Minimum direct gap and effective hole mass computed for crystals that contain chlorine

This table holds minimum direct gap and effective hole mass for 6 crystals that contain chlorine, each obtained from PW91 calculations run in SIESTA 5.4.2. The crystal structures had been relaxed with PBEsol before these calculations.

| crystal | minimum direct gap (eV) | hole mass (mₑ) |
|---|---|---|
| K4BiPCl12 (R-3m) | 1.1 | 2.03 |
| Cs2LiAgCl4 (P4mm) | 3.6 | 1.57 |
| Cs2LiInCl4 (P4mm) | 3.4 | 3.01 |
| K4NbBiCl12 (R-3m) | 0.7 | 2.26 |
| Li4BrCl3 (P4/mmm) | 4.0 | 0.67 |
| Na4BrCl3 (P4/mmm) | 3.6 | 0.87 |

Where the effective hole mass is larger, the minimum direct gap is usually smaller. Counterexample: Cs2LiInCl4, effective hole mass 3.01 mₑ, minimum direct gap 3.4 eV, against K4BiPCl12, effective hole mass 2.03 mₑ, minimum direct gap 1.1 eV. The effective hole mass is larger for Cs2LiInCl4, the minimum direct gap larger. The minimum direct gap is largest for Li4BrCl3 at 4.0 eV and smallest for K4NbBiCl12 at 0.7 eV.